The minimum direct gaps given here for 10 crystals of space group P3m1 are calculated values, obtained with PBE0 in VASP. The crystal structures had previously been relaxed with PBE. The mean atomic mass is not a result of the calculations but follows from the chemical formula.

```
crystal    minimum direct gap (eV)  mean atomic mass (u)
YScO3                         6.37                    36
ScInO3                        4.09                    42
AlGaInP3                      2.36                    51
Cd4TeSe2S                     1.53                    96
AlIn2Sb3                      1.20                   104
B2PN                          2.54                    17
Mg2SeS                        4.43                    40
ScInN2                        3.24                    47
Si5SnC6                       4.10                    28
MgZn5S6                       4.02                    45
```

The largest minimum direct gap in the table is found for YScO3 (6.37 eV), the smallest for AlIn2Sb3 (1.20 eV). A general tendency is observed for the mean atomic mass to fall as the minimum direct gap rises.

An exception is formed by ScInO3 and B2PN: ScInO3 has the larger minimum direct gap (4.09 eV against 2.54 eV), yet its mean atomic mass is higher (42 u against 17 u). The 3 crystals that contain scandium have a mean minimum direct gap of 4.57 eV, against 2.88 eV for the remaining ones.